Crystals of four elements: density, density of states near the Fermi level and mean nearest-neighbour distance

Below you find the density, density of states near the Fermi level and mean nearest-neighbour distance of 10 crystals of four elements. None of these values were measured. They were calculated with PBEsol in GPAW. Note the mean atomic mass in the table. It depends only on the formula and is not a calculation result.

```
crystal,structure,density (g/cm³),DOS within 0.2 eV of the Fermi level (states/eV per atom),mean nearest-neighbour distance (Å),mean atomic mass (u)
Ta2CoCuSn2,P3m1,12.240,0.737,2.6141,120.3
ScGe2SbTe2,P4mm,6.818,0.475,2.8939,94.5
HfTa2NbN4,P2/m,13.361,0.382,2.1929,86.2
WMoSiN,Pmm2,10.600,0.433,2.2559,80.5
Hf2TiC2N,P-3m1,10.845,0.180,2.2312,73.8
TiNbW2C4,Pmm2,10.896,0.679,2.1774,69.6
Hf2NbVC4,Pmmm,10.224,0.393,2.2166,68.6
TiTaAlC,P-6m2,8.030,0.343,2.3009,67.0
Ba2TaAsO6,P4/mmm,7.442,0.054,2.1730,62.7
CuAgB2C2,P-3m1,6.224,0.172,1.9059,36.2
```

The mean atomic mass and the mean nearest-neighbour distance tend to move together. Where the mean atomic mass is higher, the mean nearest-neighbour distance is usually larger too. A few crystals may not follow this. The trend has exceptions, and HfTa2NbN4 and TiTaAlC are one example. HfTa2NbN4 has a higher mean atomic mass than TiTaAlC (86.2 u versus 67.0 u). Still, the mean nearest-neighbour distance of HfTa2NbN4 is smaller (2.1929 Å versus 2.3009 Å). Which crystal has the largest mean nearest-neighbour distance? The answer is ScGe2SbTe2, with 2.8939 Å. The smallest mean nearest-neighbour distance is found for CuAgB2C2, with 1.9059 Å.